Elastic constant C13, mean nearest-neighbour distance, Poisson's ratio and elastic constant C33 across crystals of space group P3m1 that contain selenium

13 crystals of space group P3m1 that contain selenium listed. Their elastic constant C13, mean nearest-neighbour distance, Poisson's ratio and elastic constant C33 were calculated with PET-MAD-S 1.6, run in UPET.

| crystal | C13 (GPa) | mean nearest-neighbour distance (Å) | Poisson's ratio | C33 (GPa) |
|---|---|---|---|---|
| Mg2Cd4Se3S3 | 38.4 | 2.54 | 0.361 | 85.8 |
| CdSnTeSe | 15.4 | 2.79 | 0.412 | 40.8 |
| ZnCdSeS | 40.3 | 2.44 | 0.343 | 108.6 |
| MgZnSeS | 36.5 | 2.43 | 0.321 | 105.0 |
| MgHg2Te2Se | 28.9 | 2.72 | 0.395 | 62.7 |
| CdHgSeS | 37.7 | 2.60 | 0.372 | 83.3 |
| Ge8Sn4Te8Se3S | 20.2 | 2.80 | 0.209 | 25.5 |
| GaCuTeSe | 26.6 | 2.45 | 0.306 | 105.0 |
| GaAgTeSe | 29.1 | 2.49 | 0.386 | 83.6 |
| CdSnPbSe3 | 41.7 | 2.95 | 0.329 | 79.5 |
| Mg2CdTe2Se | 26.9 | 2.70 | 0.338 | 70.2 |
| Zn2Cd2SeS3 | 42.1 | 2.40 | 0.341 | 118.0 |
| GaAuTeSe | 25.6 | 2.50 | 0.429 | 91.1 |

For Poisson's ratio, GaAuTeSe is at the top with 0.429 and Ge8Sn4Te8Se3S at the bottom with 0.209. Checked Poisson's ratio against elastic constant C13. No clear relation in this set.

Close in Poisson's ratio, not in elastic constant C13. ZnCdSeS: 0.343 and 40.3 GPa. Mg2CdTe2Se: 0.338 and 26.9 GPa. One element changes down a group: GaCuTeSe 0.306, GaAgTeSe 0.386, GaAuTeSe 0.429. Poisson's ratio rises at each step.